Listed below are the minimum optical phonon frequency and formation energy of 13 crystals of space group P4/mmm. All values are calculated, with PBEsol as the method and the unnamed code as the program.

| crystal | min. optical phonon at Γ (cm⁻¹) | formation energy (eV/atom) |
|---|---|---|
| Fe2NiRu | 173.05 | 0.16 |
| Al7Pb | 64.80 | 0.14 |
| Ti2CuAg | 104.35 | -0.01 |
| In2Co | 81.77 | -0.01 |
| NbPtMo2 | 137.51 | -0.17 |
| Al5CuWMo | 97.18 | -0.20 |
| Ga3Co2Ir | 84.18 | -0.35 |
| CdSnSe2 | 40.62 | -0.46 |
| RbTlPb2I6 | -38.53 | -0.86 |
| ZnIn2SiO6 | -276.85 | -1.36 |
| BaGe2PbO6 | 51.66 | -1.82 |
| Ba2InAsO6 | -327.66 | -2.04 |
| SrTi2GeO6 | -200.28 | -2.66 |

In general, the higher the formation energy, the higher the minimum optical phonon frequency, with some exceptions. Al7Pb and NbPtMo2 form an exception: the higher formation energy belongs to Al7Pb (0.14 eV/atom, compared with -0.17 eV/atom), whereas its minimum optical phonon frequency (64.80 cm⁻¹) is lower than that of NbPtMo2 (137.51 cm⁻¹). The highest formation energy in the table belongs to Fe2NiRu (0.16 eV/atom), the lowest to SrTi2GeO6 (-2.66 eV/atom). Taking separately the 4 crystals that contain oxygen, one obtains a mean formation energy of -1.97 eV/atom. The other crystals give a mean of -0.20 eV/atom. Negative values appear in the phonon frequency table as a way of recording imaginary frequencies. A structure with such modes cannot be regarded as stable in this form.